**A table of density and volume per atom for crystals of space group R3m**

For 15 crystals of space group R3m the table gives density and volume per atom, each value calculated at the PET-OMAD-S level with UPET.

```
crystal      density (g/cm³)  volume per atom (Å³)
LiCSN                  1.334                  20.2
Hf3C2                 12.640                  14.7
ZrTiC                  5.631                  14.9
Al8AsP7                2.539                  20.7
In4As3N                5.834                  24.8
Zn3Cd3SnSe7            5.404                  26.4
MgCd4Se5               5.200                  27.7
ZnCdSe2                5.533                  25.2
Li3Zr2Ir3B            10.626                  13.7
Ge4SnTe2Se3            6.114                  24.5
BeCd3SeS3              4.749                  22.8
Ga4InAs2P3             4.766                  22.2
BePbTeS                6.957                  22.4
ScVNO                  5.398                   9.7
GeSnSeS                5.509                  22.8
```

As far as this table goes, the volume per atom and the density have no clear connection. The density is just the mean atomic mass divided by the volume per atom. With the mass in u and the volume in Å³, multiplying by 1.6605 gives the density in g/cm³.

Whether all of these crystals can be made is not something this kind of calculation shows, and some of them exist only on paper.